Here the mean nearest-neighbour distance, density and band gap of 9 crystals of space group Pnma are shown. Each value was calculated in the unnamed code, with PBEsol as the method.

| crystal | mean nearest-neighbour distance (Å) | density (g/cm³) | band gap (eV) |
|---|---|---|---|
| ThTe2 | 3.16 | 8.89 | 0.0 |
| TiAl | 2.71 | 3.93 | 0.0 |
| Al2Os | 2.58 | 9.71 | 0.0 |
| IrGe | 2.48 | 14.25 | 0.0 |
| RhGe | 2.46 | 9.84 | 0.0 |
| CoGe | 2.32 | 8.62 | 0.0 |
| FeP | 2.20 | 6.59 | 0.0 |
| LaRhO3 | 2.11 | 7.85 | 0.6 |
| LaBO3 | 1.58 | 5.42 | 4.7 |

For ThTe2, the mean nearest-neighbour distance is largest in the table, at 3.16 Å. For LaBO3, it is smallest, at 1.58 Å. It can be seen that mean nearest-neighbour distance and band gap mostly run in opposite directions: the crystals with a larger mean nearest-neighbour distance usually have a smaller band gap.